# Zinc-doped crystals: distance to the site's neighbours and substitution energy

For 12 zinc-doped crystals, the table reports the distance to the site's neighbours and substitution energy, computed at the PET-OMat-S level in UPET.

| crystal | crystal structure | defect | mean distance to neighbours (Å) | substitution energy (eV) |
|---|---|---|---|---|
| In | fcc | Zn-doped, cell of 27 atoms | 3.3160 | 0.3 |
| Th2Ga | I4/mcm | Zn-doped, cell of 24 atoms | 3.1340 | 0.7 |
| Ag | fcc | Zn-doped, cell of 27 atoms | 2.9067 | -0.2 |
| Ti2Ga | P6_3/mmc | Zn-doped, cell of 36 atoms | 2.8283 | 0.8 |
| SrAl4 | I4/mmm | Zn-doped, cell of 25 atoms | 2.6449 | -0.1 |
| LaNi2 | cubic Laves | Zn-doped, cell of 24 atoms | 2.6115 | 0.2 |
| Fe3CoNi2 | Pmmm | Zn-doped, cell of 36 atoms | 2.5480 | 0.1 |
| Ga3InSe4 | – | Zn-doped, sheet, cell of 32 atoms | 2.4850 | 0.2 |
| Ga2InAs3 | Cmc2_1 | Zn-doped, cell of 24 atoms | 2.4819 | 0.4 |
| GaP | wurtzite | Zn-doped, cell of 36 atoms | 2.3749 | 0.5 |
| MgCdSn2O6 | R3 | Zn-doped, cell of 40 atoms | 2.2849 | -0.4 |
| ZrHfAl4C5 | R3m | Zn-doped, cell of 33 atoms | 2.0995 | 2.7 |

Within the table, the distance to the site's neighbours is largest for Zn-doped In, at 3.3160 Å, and smallest for Zn-doped ZrHfAl4C5, at 2.0995 Å. These data do not suggest a clear dependence of the distance to the site's neighbours on the substitution energy. The defects are neutral, and their energies are for atoms exchanged with the pure elements.